A comparison of distance to the site's neighbours, substitution energy and change in volume per atom among tungsten-doped crystals

This screening covered 15 tungsten-doped crystals. Their distance to the site's neighbours, substitution energy and change in volume per atom were computed with PBEsol in GPAW and are collected in the table.

\begin{tabular}{lrrrrr}
\hline
crystal & crystal structure & defect & mean distance to neighbours (Å) & substitution energy (eV) & change in volume (\%) \\
\hline
NaSn5 & P-42\_1m & W-doped, cell of 24 atoms & 3.5355 & 4.3 & -2.7 \\
NbAs & I4\_1md & W-doped, cell of 36 atoms & 2.5820 & 1.5 & -0.5 \\
TaNb3As2P2 & Cm & W-doped, cell of 24 atoms & 2.5290 & 1.3 & -0.8 \\
Zr2SeC & R-3m & W-doped, cell of 28 atoms & 2.1320 & 2.6 & -1.2 \\
Zr3Hf & P6\_3/mmc & W-doped, cell of 24 atoms & 3.0785 & 1.4 & -1.6 \\
HfH2 & I4/mmm & W-doped, cell of 48 atoms & 1.9260 & 2.8 & -1.1 \\
TiNbSi4 & F222 & W-doped, cell of 36 atoms & 2.6672 & 0.8 & -0.7 \\
TaNbC2 & R-3m & W-doped, cell of 32 atoms & 2.2030 & 1.6 & -0.5 \\
NbMoB4 & P6/mmm & W-doped, cell of 24 atoms & 2.4034 & 1.9 & -0.6 \\
Nb & bcc & W-doped, cell of 32 atoms & 2.7966 & -0.1 & -0.4 \\
TiSi2 & Fddd & W-doped, cell of 36 atoms & 2.6658 & 0.6 & -0.5 \\
Ti3Cu & Cu3Au type & W-doped, cell of 32 atoms & 2.7489 & 0.1 & -0.3 \\
Cu3SbS4 & I-42m & W-doped, cell of 32 atoms & 2.2459 & -0.5 & -1.4 \\
YNbO4 & P2/c & W-doped, cell of 24 atoms & 1.8968 & 3.1 & 0.1 \\
NaGa4 & I4/mmm & W-doped, cell of 25 atoms & 3.3775 & 3.1 & 1.4 \\
\hline
\end{tabular}

The distance to the site's neighbours and the substitution energy appear to vary independently here. With almost equal distance to the site's neighbours, 2.2030 Å for W-doped TaNbC2 and 2.2459 Å for W-doped Cu3SbS4, the two crystals still differ clearly in substitution energy: 1.6 eV and -0.5 eV.

All defects considered here are neutral. Their energies refer to exchanging atoms with the pure elements.